## Computed volume per atom and density across crystals that contain niobium

Calculations with PBE in VASP give the volume per atom and density shown here. The set holds 11 crystals that contain niobium. The mean atomic mass is not a calculated result. It follows from the formula. Expect slightly too low densities here. PBE usually gives volumes a little larger than measured.

<table>
<tr><th>crystal</th><th>volume per atom (Å³)</th><th>mean atomic mass (u)</th><th>density (g/cm³)</th></tr>
<tr><td>NbNO3 (R-3c)</td><td>10.6</td><td>30.98</td><td>4.83</td></tr>
<tr><td>NbB2P3 (P6/mmm)</td><td>11.7</td><td>34.57</td><td>4.89</td></tr>
<tr><td>Nb2O (Pn-3m)</td><td>16.2</td><td>67.27</td><td>6.90</td></tr>
<tr><td>Nb4N (I-43m)</td><td>16.3</td><td>77.13</td><td>7.87</td></tr>
<tr><td>NbP (P4/nmm)</td><td>16.4</td><td>61.94</td><td>6.27</td></tr>
<tr><td>NbC2 (Pn-3m)</td><td>16.9</td><td>38.98</td><td>3.83</td></tr>
<tr><td>Nb3Si2O (I4/mmm)</td><td>18.9</td><td>58.48</td><td>5.12</td></tr>
<tr><td>Nb2As3 (P-3m1)</td><td>19.1</td><td>82.12</td><td>7.13</td></tr>
<tr><td>NbIn2P3 (P4mm)</td><td>20.2</td><td>69.24</td><td>5.70</td></tr>
<tr><td>YNb2 (I4/mmm)</td><td>22.4</td><td>91.57</td><td>6.80</td></tr>
<tr><td>TmNbTe3 (P4/mmm)</td><td>31.7</td><td>128.93</td><td>6.75</td></tr>
</table>

At the top of the range is TmNbTe3, with the largest volume per atom: 31.7 Å³. At the bottom is NbNO3, with 10.6 Å³. As a rule, a higher mean atomic mass goes with a larger volume per atom. Some crystals may not follow it. Nb2O goes against this. Its mean atomic mass is higher than that of NbC2, 67.27 u against 38.98 u. Yet its volume per atom is smaller: 16.2 Å³ against 16.9 Å³. Look also at Nb4N and Nb3Si2O. With 77.13 u, Nb4N has the higher mean atomic mass of the two, while Nb3Si2O has 58.48 u. In volume per atom, though, Nb4N comes out smaller, with 16.3 Å³ against 18.9 Å³ for Nb3Si2O.